# Point defects in crystals that contain niobium: gap between filled and empty levels, substitution energy, maximum atomic spin moment and distance to the site's neighbours

The table we put together listed the gap between filled and empty levels, substitution energy, maximum atomic spin moment and distance to the site's neighbours of 6 point defects in crystals that contain niobium, all calculated with r2SCAN+D3(BJ)-ATM in the unnamed plane-wave code.

```
crystal	crystal structure	defect	gap between filled and empty levels (eV)	substitution energy (eV)	max. spin moment of an atom (μB)	mean distance to neighbours (Å)
Nb2O5	C2/c	Ge-doped, cell of 28 atoms	0.85	6.468	0.74	1.90
KNbO3	Amm2	Ru-doped, cell of 40 atoms	1.28	7.049	1.56	1.97
Mg3Nb6O11	P-3m1	Mo-doped, cell of 40 atoms	0.19	1.485	0.58	2.13
NbInO4	P2/c	Cd-doped, cell of 24 atoms	0.00	3.439	0.16	2.24
NbPS4	I-4	Mo-doped, cell of 48 atoms	0.00	1.124	0.55	2.29
HfNb3O6	R-3	La-doped, cell of 40 atoms	0.16	1.780	0.12	2.34
```

Of all the crystals, La-doped HfNb3O6 had the largest distance to the site's neighbours, 2.34 Å, and Ge-doped Nb2O5 had the smallest distance to the site's neighbours, 1.90 Å. On the whole, distance to the site's neighbours and maximum atomic spin moment pulled in opposite directions here. Where the distance to the site's neighbours was larger, the maximum atomic spin moment was mostly smaller. Ru-doped KNbO3 and Ge-doped Nb2O5 were among the cases that broke the trend. With 1.97 Å, Ru-doped KNbO3 had a distance to the site's neighbours that was larger than the 1.90 Å of Ge-doped Nb2O5, and still its maximum atomic spin moment of 1.56 μB was larger than the 0.74 μB of Ge-doped Nb2O5. The defects were neutral, and their energies were for atoms exchanged with the pure elements.